This table gives calculated band gaps for 17 crystals that contain gallium. The method is revPBE, and the program is GPAW 26.7.0. The crystal structures had been relaxed with PBEsol before these calculations. The mean atomic mass in the table follows from the formula alone and needs no calculation.

```
crystal	structure	band gap (eV)	mean atomic mass (u)
GaFe2	P6/mmm	0.000	60.47
Ga2In2As3P	P3m1	0.177	78.10
Al4GaB7N12	P3m1	2.865	17.56
GaInSb2	P-4m2	0.000	107.02
Ca2TaGaN4	P4mm	0.854	48.36
AlGa2AsP2	P3m1	1.575	50.55
GaIn3Cu4O8	P2/m	0.450	49.77
NbGaSe2O2	Cmmm	0.000	58.76
AlGaO3	C2/m	3.330	28.94
Ti3Ga	P6_3/mmc	0.000	53.33
AlGa2N3	Imm2	2.586	34.74
AlGa2AsN2	P3m1	0.000	44.89
GaIn3Sb4	P-43m	0.000	112.65
AlGaInP3	P3m1	1.264	50.74
GaCuSO	P3m1	0.000	45.33
Al5GaN6	P31m	3.824	24.06
Ga5InP6	Cm	1.560	54.11
```

In general, the band gap is smaller where the mean atomic mass is higher, though not in every case. Compare Ga5InP6 with AlGa2AsN2: a higher mean atomic mass for Ga5InP6 (54.11 u against 44.89 u) comes with a larger band gap (1.560 eV against 0.000 eV). For Ti3Ga and Ga5InP6, the mean atomic masses almost match at 53.33 u and 54.11 u, yet the band gaps are clearly apart, 0.000 eV against 1.560 eV.